Crystals of space group Immm: volume per atom and formation energy

Calculated values of volume per atom and formation energy are given below for 12 crystals of space group Immm. All were obtained with r2SCAN using the unnamed code.

\begin{tabular}{lrr}
\hline
crystal & volume per atom (Å³) & formation energy (eV/atom) \\
\hline
Mg3RuC4 & 11.118 & 0.0989 \\
NiCu2 & 11.030 & 0.0432 \\
Al3In2N5 & 10.166 & -0.6121 \\
Ta2NbC3 & 11.156 & -0.7318 \\
ZrTa6C7 & 11.341 & -0.7949 \\
ZrTi2C3 & 11.168 & -0.9785 \\
Ti2TaC3 & 10.481 & -1.0113 \\
KNaBi8I2O12 & 25.650 & -1.1686 \\
BaSrCu6O8 & 14.087 & -1.3154 \\
Sc2TaN3O & 12.587 & -1.7172 \\
Mg2ZnO3 & 9.437 & -2.4954 \\
Si3GeO8 & 8.162 & -2.5938 \\
\hline
\end{tabular}

The values in the table give no indication of a clear link between the volume per atom and the formation energy. Among the crystals listed, Mg3RuC4 has the highest formation energy, at 0.0989 eV/atom, and Si3GeO8 the lowest, at -2.5938 eV/atom. A mean formation energy of -1.8581 eV/atom is found for the 5 crystals that contain oxygen, compared with -0.5695 eV/atom for the remainder.